For 9 crystals that contain hafnium we calculated the density, minimum optical phonon frequency, electronic permittivity and isotopically pure lattice thermal conductivity at 300 K with PBEsol in the unnamed plane-wave code, and the table collects those values.

| crystal | structure | density (g/cm³) | min. optical phonon at Γ (cm⁻¹) | electronic relative permittivity | lattice thermal conductivity at 300 K, single isotopes (W/(m K)) |
|---|---|---|---|---|---|
| HfO2 | P4_2/nmc | 10.635 | 78 | 5.180 | 4.3 |
| HfO2 | Pca2_1 | 10.572 | 120 | 5.131 | 11.4 |
| HfO2 | P2_1/c | 10.198 | 116 | 4.949 | 12.4 |
| HfGeO4 | I4_1/a | 8.478 | 140 | 4.756 | 11.2 |
| Hf2SiSnO8 | Immm | 7.806 | 42 | 4.546 | 12.0 |
| HfGe2SnO8 | I-4 | 7.630 | 123 | 4.925 | 6.3 |
| Ba3HfSn2O9 | P-3m1 | 7.623 | 94 | 4.671 | 4.9 |
| HfSn3O8 | C222 | 6.626 | 98 | 4.151 | 15.2 |
| Zr3HfO8 | C222 | 5.684 | 114 | 4.404 | 10.1 |

There's a tendency here. Where the density is higher, the electronic permittivity is usually higher as well. Not every crystal fits, though. HfGeO4 has a density of 8.478 g/cm³ against 7.630 g/cm³ for HfGe2SnO8, but its electronic permittivity, at 4.756, is lower than the 4.925 of HfGe2SnO8. The electronic permittivity spans from 4.151 for HfSn3O8 up to 5.180 for HfO2 (P4_2/nmc).